# Crystals that contain germanium: minimum optical phonon frequency and mean nearest-neighbour distance

For 11 crystals that contain germanium, the minimum optical phonon frequency and mean nearest-neighbour distance were calculated with PBE, using the unnamed plane-wave code, and are collected in the table that follows.

<table>
<tr><th>crystal</th><th>min. optical phonon at Γ (cm⁻¹)</th><th>mean nearest-neighbour distance (Å)</th></tr>
<tr><td>HfGe3O8 (Immm)</td><td>52.16</td><td>1.929</td></tr>
<tr><td>Si3Ge (R3m)</td><td>94.55</td><td>2.384</td></tr>
<tr><td>Ge3As4 (Fd-3m)</td><td>-32.35</td><td>2.552</td></tr>
<tr><td>ZnNi2Ge (Heusler)</td><td>134.75</td><td>2.518</td></tr>
<tr><td>Zr3Ge3N8 (R3)</td><td>55.14</td><td>1.914</td></tr>
<tr><td>TaGe (P6_3/mmc)</td><td>33.78</td><td>2.559</td></tr>
<tr><td>LaIrGe3 (I4mm)</td><td>87.81</td><td>2.610</td></tr>
<tr><td>CdCo6Ge6 (P6/mmm)</td><td>-107.93</td><td>2.455</td></tr>
<tr><td>Ti4SiGe (P-6m2)</td><td>131.25</td><td>2.603</td></tr>
<tr><td>SiGeSnN4 (P2_1/m)</td><td>87.98</td><td>1.817</td></tr>
<tr><td>Si2GeC (Pmm2)</td><td>157.53</td><td>2.097</td></tr>
</table>

No consistent connection between the mean nearest-neighbour distance and the minimum optical phonon frequency can be discerned in these data. Among these crystals, Si2GeC has the highest minimum optical phonon frequency and CdCo6Ge6 the lowest. If we separate the 4 crystals that contain silicon from the rest, we find a mean minimum optical phonon frequency of 117.83 cm⁻¹ for them and of 31.91 cm⁻¹ for the others.

A negative value in the table of phonon frequencies stands for an imaginary frequency. Such a value tells us that the structure is unstable in this form.